**Results for point defects in crystals that contain oxygen: change in volume per atom and distance to the site's neighbours**

We calculated the change in volume per atom and distance to the site's neighbours of 9 point defects in crystals that contain oxygen with PET-OMat-S, using UPET, and collect the values below.

```
crystal      crystal structure                      defect  change in volume (%)  mean distance to neighbours (Å)
Sr2Ca2BiSbO               I4mm  As-doped, cell of 35 atoms                  -1.6                             3.31
Rb2Sn2O3                  R-3m  Na-doped, cell of 28 atoms                  -0.9                             2.93
CsAlO2                   Fd-3m  Hg-doped, cell of 32 atoms                   4.0                             2.20
SiGe3O8                   Cmmm  In-doped, cell of 48 atoms                   3.8                             2.09
TiO2                    P6_222  Yb-doped, cell of 27 atoms                   3.6                             2.08
ZnSnO3                     R-3  Sb-doped, cell of 40 atoms                   0.0                             2.04
In2CdO4                 spinel  Ti-doped, cell of 28 atoms                  -1.3                             2.03
Mg3Ti2O7                Cmc2_1                     12.5% V                  -0.3                             1.97
MgZnO2                    P3m1                    11.1% Al                  -0.2                             1.81
```

In these data, the distance to the site's neighbours does not follow the change in volume per atom in any clear way. The change in volume per atom is largest for Hg-doped CsAlO2 at 4.0 % and smallest for As-doped Sr2Ca2BiSbO at -1.6 %.